This table collects calculated maximum gap near the Fermi level and change in volume per atom for 13 point defects in crystals that contain zinc. The calculations were carried out in the unnamed plane-wave code with r2SCAN.

| crystal | crystal structure | defect | max. gap near the Fermi level (eV) | change in volume (%) |
|---|---|---|---|---|
| ZnGeO3 | R3c | S-doped, cell of 40 atoms | 1.760 | 3.669 |
| Zn2SeS | P-4m2 | Cl-doped, cell of 32 atoms | 2.051 | 2.521 |
| Cu2ZnSnS4 | I-4 | Hf-doped, cell of 40 atoms | 0.390 | 2.371 |
| Zn2GaNO2 | Cmc2_1 | Cd-doped, cell of 36 atoms | 0.793 | 2.078 |
| MgZn7O8 | Pm | F-doped, cell of 32 atoms | 1.368 | 1.876 |
| ZnAg2SnS4 | I-42m | Br-doped, cell of 32 atoms | 0.249 | 1.858 |
| Mg3Zn2O5 | I4/mmm | Cd-doped, cell of 50 atoms | 2.721 | 1.741 |
| MgZn3Hg2S6 | Cm | Ga-doped, cell of 24 atoms | 1.365 | 1.679 |
| ZnO | wurtzite | P-doped, cell of 48 atoms | 1.115 | 1.095 |
| ZnGeN2 | Pna2_1 | F-doped, cell of 32 atoms | 2.351 | 1.014 |
| Mg2Zn3CdO6 | P3m1 | 8.33% Ga | 1.603 | 0.608 |
| Zn4CdTe4Se | Imm2 | Ag-doped, cell of 50 atoms | 1.551 | −0.493 |
| Zn5CdTeSe5 | Cm | 20% Cu | 1.332 | −1.973 |

Looking at the change in volume per atom, the two ends of the range are S-doped ZnGeO3 at 3.669 % and Zn5CdTeSe5 with 20% Cu at −1.973 %. No clear trend links the change in volume per atom to the maximum gap near the Fermi level in this set of results. Averaged over the 3 crystals that contain cadmium, the change in volume per atom is −0.619 %, compared with 1.990 % for the rest.